This table covers 14 point defects in crystals that contain oxygen. It shows the maximum atomic spin moment and maximum gap near the Fermi level of each. The values were computed with LDA, using GPAW 26.7.0. The structures used here come from a relaxation with r2SCAN.

| crystal | crystal structure | defect | max. spin moment of an atom (μB) | max. gap near the Fermi level (eV) |
|---|---|---|---|---|
| MnGeO3 | R-3 | Au-doped, cell of 40 atoms | 4.242 | 0.8 |
| BSbO4 | I-4 | B vacancy, cell of 23 atoms | 0.366 | 1.1 |
| Ta2O5 | Cmmm | 25% Mo | 0.660 | 1.2 |
| CdHClO | P6_3mc | P-doped, cell of 32 atoms | 0.211 | 1.3 |
| Ba2ZnGe2O7 | P-42_1m | Sb-doped, cell of 24 atoms | 0.146 | 1.6 |
| TiO2 | P4_2/mnm | Ti vacancy, cell of 23 atoms | 0.591 | 1.6 |
| LiTaO3 | R3c | Ba-doped, cell of 40 atoms | 0.365 | 2.6 |
| YAlO3 | R32 | 16.7% N | 0.245 | 2.8 |
| ZrO2 | P4_2/nmc | W-doped, cell of 24 atoms | 1.331 | 2.9 |
| Li2TaSbO6 | R3 | Ti-doped, cell of 40 atoms | 0.113 | 3.0 |
| BaMoO4 | I4_1/a | Na-doped, cell of 24 atoms | 0.059 | 3.9 |
| SiO2 | P3_221 | Bi-doped, cell of 27 atoms | 0.198 | 4.2 |
| CaCO3 | R-3c | Ca vacancy, cell of 39 atoms | 0.096 | 4.9 |
| BPO4 | I-4 | 20% Zn | 0.108 | 6.2 |

Crystals with a larger maximum gap near the Fermi level mostly have a smaller maximum atomic spin moment. This is a tendency, not a strict rule. An exception: W-doped ZrO2 has a maximum gap near the Fermi level of 2.9 eV, above the 1.3 eV of P-doped CdHClO. Its maximum atomic spin moment, 1.331 μB, is larger than the 0.211 μB of P-doped CdHClO. Compare also YAlO3 with 16.7% N with Sb-doped Ba2ZnGe2O7. The maximum gap near the Fermi level is larger for YAlO3 with 16.7% N, at 2.8 eV against 1.6 eV. The maximum atomic spin moment does not follow. For YAlO3 with 16.7% N it is 0.245 μB, and for Sb-doped Ba2ZnGe2O7 it is 0.146 μB, so it is larger for YAlO3 with 16.7% N. The maximum atomic spin moment ranges from 0.059 μB to 4.242 μB. The low end is Na-doped BaMoO4. The high end is Au-doped MnGeO3.